For 15 crystals that contain potassium, the minimum optical phonon frequency, effective hole mass and maximum zone-centre phonon frequency without LO shift were calculated with PBEsol, using GPAW, and are given in the following table.

| crystal | structure | min. optical phonon at Γ (cm⁻¹) | hole mass (mₑ) | max. phonon at Γ, no LO shift (cm⁻¹) |
|---|---|---|---|---|
| KAl2TlH8 | Cmmm | 16.27 | 0.3 | 1823.8 |
| KMgH3 | cubic perovskite | 189.65 | 0.7 | 1221.2 |
| K4HF3 | P4/mmm | 60.23 | 1.5 | 716.2 |
| RbKSn2O3 | R-3m | -51.91 | 0.2 | 680.7 |
| K2Be2AsP | P-6m2 | 74.08 | 0.4 | 590.1 |
| K2Be2SbAs | P-6m2 | 53.44 | 0.3 | 583.9 |
| K4HI3 | P4/mmm | -116.47 | 8.3 | 492.9 |
| KIrS2 | P-3m1 | 98.76 | 0.9 | 345.4 |
| KLiMgTe2 | I-4m2 | 60.06 | 0.7 | 326.3 |
| K2CuAsCl6 | Fm-3m | -43.98 | 0.3 | 289.2 |
| KLiHgTe2 | I-4m2 | 49.24 | 0.2 | 277.7 |
| K2TeBr3Cl3 | R3m | -42.96 | 1.5 | 261.0 |
| KNa2P | Heusler | 126.05 | 0.3 | 168.2 |
| CsKCdSe2 | P-4m2 | 50.28 | 1.1 | 144.3 |
| KAgI2 | P-3m1 | 51.88 | 0.8 | 133.2 |

The effective hole mass gives no reliable indication of the maximum zone-centre phonon frequency without LO shift in this set. Negative values among the phonon frequencies in the table stand for imaginary frequencies, and these mark the structure as unstable in its present form.